Here we look at 17 films with (001) faces. Their surface energy and mean nearest-neighbour distance, given in the table, come from calculations with PET-MAD-S 1.6 carried out in UPET.

| crystal | crystal structure | film | surface energy (J/m²) | mean nearest-neighbour distance (Å) |
|---|---|---|---|---|
| InCl(001) | Cmcm | 9.0 Å | 0.15 | 2.8193 |
| NaCl(001) | rock salt | 11.2 Å | 0.20 | 2.7742 |
| SnS2(001) | Fd-3m | 5.2 Å | 0.39 | 2.4737 |
| AuSn4(001) | Ccce | 6.7 Å | 0.41 | 2.7114 |
| YVO4(001) | I4_1/a | 5.7 Å | 0.81 | 1.8006 |
| NiSb2(001) | Pnnm | 9.7 Å | 1.01 | 2.4739 |
| SrPtSi(001) | P2_13 | 6.5 Å | 1.16 | 2.5374 |
| BaSiN2(001) | Cmce | 3.8 Å | 1.28 | 1.8756 |
| AlPt(001) | P2_13 | 7.4 Å | 1.56 | 2.5342 |
| TiSi2(001) | Fddd | 4.3 Å | 1.93 | 2.4550 |
| NbWSi4(001) | I4_1/amd | 4.0 Å | 1.95 | 2.5076 |
| ZrSi(001) | Cmcm | 9.4 Å | 1.96 | 2.5598 |
| TiTa2Si6(001) | C222 | 19.8 Å | 2.32 | 2.5440 |
| Ta2VSi6(001) | C222 | 19.4 Å | 2.37 | 2.5145 |
| MoGe2(001) | Pnma | 17.1 Å | 2.54 | 2.5832 |
| RhRu(001) | C2/m | 13.8 Å | 2.69 | 2.6182 |
| NbW(001) | P2_1/m | 15.9 Å | 2.86 | 2.7019 |

Of all the crystals in the table, NbW(001) has the highest surface energy, 2.86 J/m², and InCl(001) the lowest, 0.15 J/m². No clear connection between the mean nearest-neighbour distance and the surface energy can be read from these values. A similar mean nearest-neighbour distance does not guarantee a similar surface energy. For SnS2(001) and TiSi2(001) the mean nearest-neighbour distance is 2.4737 Å and 2.4550 Å, but the surface energy is 0.39 J/m² and 1.93 J/m².